## Point defects in crystals that contain silicon: calculated change in volume per atom and distance to the site's neighbours

Calculations with PET-OMAD-S in UPET 0.3.1 have given us the change in volume per atom and distance to the site's neighbours of 7 point defects in crystals that contain silicon, which are set out in the table below.

```
crystal  crystal structure                                           defect  change in volume (%)  mean distance to neighbours (Å)
Si2Sn                 F222  25% Bi, +1.6% biaxial strain in the (110) plane                 1.659                             2.69
Si5Ge4C              I-4m2                                           20% Ga                 1.146                             2.45
SiGe3                   Cm                                          3.7% Ga                -0.075                             2.41
SiO2                P3_221                       Ge-doped, cell of 27 atoms                 6.012                             2.39
Si9GeC2                 Cm                       In-doped, cell of 24 atoms                 2.233                             2.17
Si3C                  C2/m                       As-doped, cell of 32 atoms                 4.461                             2.05
SiC                 P6_3mc                                          4.17% B                 0.898                             1.93
```

The change in volume per atom ranges from -0.075 % for SiGe3 with 3.7% Ga up to 6.012 % for Ge-doped SiO2. As far as this table shows, the change in volume per atom and the distance to the site's neighbours vary independently of each other. On average, the change in volume per atom is 1.101 % among the 3 crystals that contain germanium, compared with 3.257 % among the rest of the table.